**Screening crystals that contain yttrium by band gap and formation energy**

Here we give the band gap and formation energy for 13 crystals that contain yttrium. These are calculated values, obtained with rev-vdW-DF2 in Quantum ESPRESSO.

| crystal | band gap (eV) | formation energy (eV/atom) |
|---|---|---|
| YAlB2N4 (P3m1) | 0.5 | -0.4399 |
| Y2AlAuTe5 (P3m1) | 0.0 | -0.7792 |
| YCI (C2/m) | 0.0 | -1.1143 |
| YCl (R-3m) | 0.0 | -1.6153 |
| YGe2SbTe5 (P3m1) | 0.5 | -0.4688 |
| Y2Se3 (Pnma) | 0.4 | -1.9563 |
| YTaP2Cl2 (P-6m2) | 0.0 | -0.4229 |
| YInGe2Te5 (P3m1) | 0.2 | -0.4899 |
| YVS6 (Pm) | 0.0 | -1.0307 |
| YGa2B3As6 (P3m1) | 0.0 | 0.0809 |
| YGaGe2Te5 (R3m) | 0.0 | -0.4645 |
| Y2Ge2Te5 (P-3m1) | 0.9 | -0.7990 |
| YAl3B2N6 (Cm) | 1.0 | -0.9898 |

The formation energy and the band gap appear to vary independently here. Of all the crystals in the table, YGa2B3As6 has the highest formation energy (0.0809 eV/atom) and Y2Se3 has the lowest formation energy (-1.9563 eV/atom).